## Table of density and mean nearest-neighbour distance, crystals of space group P4/mmm that contain carbon

The table below lists the density and mean nearest-neighbour distance of 9 crystals of space group P4/mmm that contain carbon, calculated with CHGNet 0.3.0 in the chgnet package. The mean atomic mass is derived from the formula alone and does not come from the calculations. It should be recorded that these results do not show which of the crystals can actually be prepared. Some are known only from calculation.

```
crystal  density (g/cm³)  mean nearest-neighbour distance (Å)  mean atomic mass (u)
ZrHfC2               9.5                                 2.34                 73.43
Zr2CN                6.8                                 2.29                 52.12
Hf2CN               13.2                                 2.29                 95.75
ZrNbCN               7.3                                 2.26                 52.54
TaWC2               14.8                                 2.22                 97.20
BaCoCO2              6.1                                 2.14                 48.05
SrFeCO2              5.1                                 2.09                 37.49
SrCoCO2              5.5                                 2.05                 38.11
CaCoCO2              4.5                                 2.00                 28.60
```

Of the crystals in the table, ZrHfC2 has the largest mean nearest-neighbour distance (2.34 Å) and CaCoCO2 the smallest (2.00 Å). On the whole, the density is higher where the mean nearest-neighbour distance is larger, though the tendency is not strict. Comparing Zr2CN with TaWC2 gives a counterexample. The mean nearest-neighbour distance is larger for Zr2CN (2.29 Å against 2.22 Å), while the density is lower (6.8 g/cm³ against 14.8 g/cm³). Along CaCoCO2 2.00 Å, SrCoCO2 2.05 Å, BaCoCO2 2.14 Å, where a single element moves down its group, each step brings a larger value of the mean nearest-neighbour distance.